Listed below are the outward shift of the neighbours and maximum shift of a host atom of 15 point defects in crystals that contain phosphorus. The numbers come from calculations with GFN1-xTB as the method and tblite as the code.

| crystal | crystal structure | defect | mean outward shift of neighbours (Å) | max. shift of a host atom (Å) |
|---|---|---|---|---|
| AlGa3As3P | R3m | P vacancy, cell of 31 atoms | -0.34 | 0.844 |
| In4As3P | R3m | As vacancy (site 2 of 3), cell of 31 atoms | -0.55 | 0.730 |
| AlGa5As4P2 | R3 | As vacancy (next to 1 Al and 3 Ga), cell of 23 atoms | -0.19 | 0.717 |
| Al7Sb2As2P3 | R3m | As vacancy (site 2 of 2), cell of 55 atoms | -0.59 | 0.679 |
| In4AsP3 | Amm2 | As vacancy, cell of 31 atoms | -0.47 | 0.625 |
| Al2GaIn2P5 | I-4m2 | P vacancy (next to 4 Al), cell of 29 atoms | -0.36 | 0.405 |
| B6PN5 | R3 | P-on-B antisite (site 1 of 4), cell of 48 atoms | 0.31 | 0.354 |
| Al3Ga3As4P2 | P3m1 | Ga vacancy (site 2 of 3), cell of 35 atoms | -0.20 | 0.249 |
| Al2GaInP4 | R3m | P-on-Ga antisite, cell of 32 atoms | -0.06 | 0.249 |
| AlGaAsP | Pmm2 | As-on-Al antisite (site 3 of 3), cell of 24 atoms | 0.18 | 0.228 |
| Al6InP7 | R3m | In-on-Al antisite (site 4 of 6), cell of 42 atoms | 0.22 | 0.224 |
| Al2Ga3InP6 | P3m1 | In-on-Ga antisite (site 2 of 3), cell of 36 atoms | 0.16 | 0.165 |
| InP | I-4m2 | In vacancy, +2% biaxial strain in the (001) plane, cell of 31 atoms | -0.15 | 0.150 |
| Al4GaAs2P3 | R3m | P-on-As antisite (next to 1 Al and 3 Ga), cell of 30 atoms | -0.05 | 0.077 |
| Al5As3P2 | Imm2 | P-on-As antisite (site 1 of 2), cell of 30 atoms | -0.05 | 0.057 |

Crystals with a larger outward shift of the neighbours tend to have a smaller maximum shift of a host atom. The tendency does not hold for the P-on-B antisite in B6PN5 compared with the In vacancy in InP. With 0.31 Å its outward shift of the neighbours is larger than the -0.15 Å of the In vacancy in InP, while its maximum shift of a host atom of 0.354 Å is larger than 0.150 Å. For the 9 crystals that contain arsenic, the outward shift of the neighbours averages -0.25 Å. The others average 0.02 Å.